**Calculated formation energy, maximum zone-centre phonon frequency without LO shift, mean nearest-neighbour distance and band gap for crystals that contain gallium**

The table lists the formation energy, maximum zone-centre phonon frequency without LO shift, mean nearest-neighbour distance and band gap of 6 crystals that contain gallium, calculated with LDA in Quantum ESPRESSO.

```
crystal    structure  formation energy (eV/atom)  max. phonon at Γ, no LO shift (cm⁻¹)  mean nearest-neighbour distance (Å)  band gap (eV)
ScGaCu2O4      P-3m1                      −2.098                                 776.8                                1.860           1.26
Ga2PN          P-4m2                      −0.355                                 506.8                                2.081           0.00
GaCo       CsCl type                      −0.352                                 251.4                                2.432           0.00
GaAgO2          P3m1                      −1.141                                 746.8                                1.916           0.00
YScGaN3         Imm2                      −1.463                                 594.7                                2.173           0.83
KGaF4          I-4m2                      −2.826                                 624.1                                1.919           5.26
```

The mean nearest-neighbour distance is largest for GaCo, at 2.432 Å, and smallest for ScGaCu2O4, at 1.860 Å. The maximum zone-centre phonon frequency without LO shift and the mean nearest-neighbour distance tend to move in opposite directions: a higher maximum zone-centre phonon frequency without LO shift usually comes with a smaller mean nearest-neighbour distance. The tendency does not hold for YScGaN3 and Ga2PN. Although YScGaN3 has a higher maximum zone-centre phonon frequency without LO shift (594.7 cm⁻¹ against 506.8 cm⁻¹), its mean nearest-neighbour distance of 2.173 Å is larger than the 2.081 Å of Ga2PN.